# Computed formation energy, lattice parameter c and maximum zone-centre phonon frequency without LO shift, crystals of space group R3c

For 7 crystals of space group R3c, the table gives the formation energy, lattice parameter c and maximum zone-centre phonon frequency without LO shift as calculated with SevenNet-0+D3(BJ) in SevenNet.

```
crystal  formation energy (eV/atom)  c (Å)  max. phonon at Γ, no LO shift (cm⁻¹)
AlGaO3                      -2.5378  13.26                                703.70
MgTiO3                      -3.0429  13.79                                765.53
NaVS3                       -0.7768  16.42                                448.62
NaSbS3                      -0.4265  16.67                                303.77
NaTaS3                      -1.0417  17.00                                461.12
NaNbS3                      -0.9782  17.28                                467.07
LiNbS3                      -1.0315  17.34                                451.05
```

Most crystals that have a higher formation energy show a lower maximum zone-centre phonon frequency without LO shift. The tendency does not hold for NaNbS3 and NaTaS3. With -0.9782 eV/atom against -1.0417 eV/atom, NaNbS3 has the higher formation energy, yet its maximum zone-centre phonon frequency without LO shift (467.07 cm⁻¹) is higher than that of NaTaS3 (461.12 cm⁻¹).